### Computed values for crystals of space group P-4m2: density and volume per atom

The table covers 12 crystals of space group P-4m2. Its columns give the density and volume per atom, as calculated with SevenNet-l3i5 in SevenNet. The mean atomic mass comes from the formula alone, not from the calculations.

```
crystal	mean atomic mass (u)	density (g/cm³)	volume per atom (Å³)
Fe2Co3Pt3	109	14.10	12.86
In6SbAs2P3	88	5.00	29.13
Ti3NbCo8	59	7.91	12.38
MgZn5O6	37	5.01	12.36
CdSnAs2	95	5.35	29.57
V2Co2SiGe	53	6.43	13.79
Ga3InN4	48	6.17	12.77
V2Fe2BiAs	83	8.71	15.81
MgZnHg2Se4	101	5.98	28.01
AlInAs2	73	4.56	26.54
Mn4Ru2SiGe	65	8.66	12.53
BiSbO4	66	8.45	12.92
```

The volume per atom of CdSnAs2 is 29.57 Å³. This is the largest value in the table. The volume per atom of MgZn5O6 is the smallest, at 12.36 Å³. The mean atomic mass and the volume per atom tend to rise together. A higher mean atomic mass usually goes with a larger volume per atom. Fe2Co3Pt3 and AlInAs2 are an exception. Fe2Co3Pt3 has the higher mean atomic mass (109 u against 73 u). Yet its volume per atom is smaller, at 12.86 Å³ against 26.54 Å³.